For 8 crystals of three elements, the band gaps were calculated with LDA in Quantum ESPRESSO 7.5 and are given in the table. Structures had been relaxed with r2SCAN+D3(BJ) before these calculations. No calculation lies behind the mean atomic mass. The formula fixes it.

| crystal | structure | mean atomic mass (u) | band gap (eV) |
|---|---|---|---|
| BaTl2O2 | R-3m | 116 | 1.5 |
| SrTl2O2 | R-3m | 106 | 1.5 |
| TaI2Cl2 | Immm | 101 | 1.0 |
| Mo2TeSe3 | P3m1 | 93 | 0.6 |
| In2SeS | P3m1 | 85 | 0.4 |
| CdSnO2 | P4mm | 66 | 0.4 |
| Al2TeSe | P-6m2 | 65 | 0.8 |
| ScHO2 | Cmc2_1 | 19 | 4.3 |

The mean band gap is 1.9 eV among the 4 crystals that contain oxygen and 0.7 eV among the rest. Sorting by band gap gives no recognisable order in mean atomic mass. Calculations with LDA usually give band gaps smaller than those measured.